## Calculated maximum gap near the Fermi level, change in volume per atom and distance to the site's neighbours for point defects in crystals that contain arsenic

The numbers below are calculated, not measured. They give maximum gap near the Fermi level, change in volume per atom and distance to the site's neighbours for 11 point defects in crystals that contain arsenic, from r2SCAN runs in VASP 6.6.1.

```
crystal,crystal structure,defect,max. gap near the Fermi level (eV),change in volume (%),mean distance to neighbours (Å)
CaAs2O6,P-31m,"Si-doped, cell of 27 atoms",4.3,-1.2,1.7840
Al3AsP2,P3m1,"Se-doped, cell of 24 atoms",1.7,-0.5,2.5238
AlGa4AsP4,R3m,"Si-doped, cell of 30 atoms",1.3,-0.7,2.2802
Al3GaAs2P2,Pm,"Sn-doped, cell of 32 atoms",1.3,1.6,2.5882
Al2InAsP2,P3m1,11.1% Cd,1.0,-0.3,2.5519
Al2In3As5,Imm2,"Sn-doped, cell of 30 atoms",0.6,1.0,2.6792
AlIn2As3,P3m1,"Se-doped, cell of 48 atoms",0.5,0.9,2.7379
Ga3InAs4,P-43m,12.5% Si,0.4,-0.5,2.4361
AlGaSbAs,R3m,"Ge-doped, cell of 28 atoms",0.4,0.9,2.6454
In4As3P,P-4m2,"Cd-doped, cell of 32 atoms",0.3,-0.2,2.6101
Al3BiSbAs,P3m1,"Zn-doped, cell of 24 atoms",0.2,-0.8,2.5716
```

Crystals with a larger distance to the site's neighbours mostly have a larger change in volume per atom as well. It's a tendency, not a rule. It doesn't hold for every pair. Se-doped AlIn2As3 has a distance to the site's neighbours of 2.7379 Å and Sn-doped Al3GaAs2P2 one of 2.5882 Å. Still, the change in volume per atom of Se-doped AlIn2As3 (0.9 %) is smaller than that of Sn-doped Al3GaAs2P2 (1.6 %). The distance to the site's neighbours is almost equal for Sn-doped Al3GaAs2P2 (2.5882 Å) and Zn-doped Al3BiSbAs (2.5716 Å). The change in volume per atom is not. It is 1.6 % for Sn-doped Al3GaAs2P2 and -0.8 % for Zn-doped Al3BiSbAs.